# Table of films with (11-20) faces with their band gap, electron affinity and ionisation energy

Calculations with WC, run in SIESTA, provide the band gap, electron affinity and ionisation energy of the 15 films with (11-20) faces in the table below. A relaxation with PBE precedes these calculations and supplies the structures.

| crystal | crystal structure | film | band gap (eV) | electron affinity (eV) | ionisation energy (eV) |
|---|---|---|---|---|---|
| GaBP2(11-20) | P3m1 | 8.8 Å | 0.640 | 4.30 | 4.944 |
| LiNbO3(11-20) | R3c | 7.8 Å | 2.945 | 4.19 | 7.133 |
| GaAlP2(11-20) | R3m | 7.8 Å | 1.281 | 4.15 | 5.429 |
| Li2TaNbO6(11-20) | R-3 | 10.4 Å | 3.100 | 3.67 | 6.773 |
| AlGa2P3(11-20) | P3m1 | 3.9 Å | 1.998 | 3.62 | 5.618 |
| Ga2InAs3(11-20) | P3m1 | 4.2 Å | 1.621 | 3.56 | 5.180 |
| MgZnO2(11-20) | P3m1 | 8.2 Å | 2.144 | 3.38 | 5.521 |
| SrGa2H2(11-20) | P-3m1 | 4.4 Å | 0.310 | 3.02 | 3.326 |
| BN(11-20) | wurtzite | 6.4 Å | 3.572 | 2.96 | 6.531 |
| Mg3ZnO4(11-20) | P3m1 | 6.6 Å | 2.468 | 2.94 | 5.404 |
| HfSiC2(11-20) | R3m | 6.6 Å | 0.755 | 2.80 | 3.558 |
| SiC(11-20) | wurtzite | 4.6 Å, H-capped | 3.598 | 1.90 | 5.492 |
| BaPbSeS(11-20) | R3m | 9.0 Å | 1.993 | 1.86 | 3.848 |
| Ca2ClF3(11-20) | R3m | 7.8 Å | 5.533 | 0.75 | 6.287 |
| CsK3Cl4(11-20) | R-3m | 4.6 Å | 5.210 | 0.51 | 5.721 |

The smallest band gap belongs to SrGa2H2(11-20) (0.310 eV), the largest band gap to Ca2ClF3(11-20) (5.533 eV). The band gap and the ionisation energy tend to rise together: a larger band gap usually comes with a higher ionisation energy.

Compare CsK3Cl4(11-20) with LiNbO3(11-20): the band gap is 5.210 eV for CsK3Cl4(11-20) and 2.945 eV for LiNbO3(11-20), while the ionisation energy is 5.721 eV and 7.133 eV. So the crystal with the larger band gap here has the lower ionisation energy. The comparison of Mg3ZnO4(11-20) with AlGa2P3(11-20) shows the same kind of departure. With 2.468 eV against 1.998 eV, Mg3ZnO4(11-20) has the larger band gap, but its ionisation energy of 5.404 eV is lower than that of AlGa2P3(11-20), which is 5.618 eV. Splitting the table, we find a mean band gap of 1.170 eV for the 5 crystals that contain gallium and of 3.132 eV for all others.